Results for lithium-doped crystals that contain oxygen: maximum gap near the Fermi level, maximum atomic spin moment and distance to the site's neighbours

Using VASP 6.6.1 with PBEsol, I calculated the maximum gap near the Fermi level, maximum atomic spin moment and distance to the site's neighbours of 12 lithium-doped crystals that contain oxygen, and these are the values.

| crystal | crystal structure | defect | max. gap near the Fermi level (eV) | max. spin moment of an atom (μB) | mean distance to neighbours (Å) |
|---|---|---|---|---|---|
| Al2O3 | R-3c | Li-doped, cell of 40 atoms | 5.9 | 0.173 | 2.05 |
| ZnBe3O4 | I-42m | Li-doped, +0.5% biaxial strain in the (001) plane, cell of 40 atoms | 4.1 | 0.117 | 1.86 |
| Cs2NiO2 | I4/mmm | Li-doped, cell of 25 atoms | 0.9 | 1.132 | 1.78 |
| MgSiO3 | R-3 | Li-doped, cell of 40 atoms | 6.1 | 0.076 | 2.14 |
| NiO | R-3m | Li-doped, cell of 28 atoms | 0.5 | 1.256 | 2.13 |
| MgZnSi2O6 | R3 | Li-doped, cell of 40 atoms | 4.6 | 0.048 | 2.13 |
| MgH2O2 | – | Li-doped, sheet, cell of 35 atoms | 3.2 | 0.092 | 2.14 |
| InGaZnO4 | R3m | Li-doped, cell of 28 atoms | 1.5 | 0.144 | 2.02 |
| Zn2Al3GaO8 | R-3m | Li-doped, cell of 28 atoms | 3.8 | 0.131 | 1.97 |
| Ta2Cd2O7 | Fd-3m | Li-doped, cell of 44 atoms | 2.2 | 0.483 | 2.02 |
| ZnAlGaO4 | Imma | Li-doped, cell of 28 atoms | 3.4 | 0.101 | 1.97 |
| TiGeO3 | – | Li-doped, sheet, cell of 30 atoms | 1.0 | 0.299 | 1.91 |

Li-doped MgSiO3 has the largest maximum gap near the Fermi level in the table (6.1 eV), and Li-doped NiO has the smallest maximum gap near the Fermi level (0.5 eV). Most crystals with a larger maximum gap near the Fermi level have a smaller maximum atomic spin moment.

One exception is Li-doped Al2O3: its maximum gap near the Fermi level is larger than that of Li-doped MgH2O2 (5.9 eV against 3.2 eV), yet its maximum atomic spin moment is larger (0.173 μB against 0.092 μB). Averaged over the 3 crystals that contain magnesium, the maximum gap near the Fermi level is 4.6 eV, against 2.6 eV for the rest.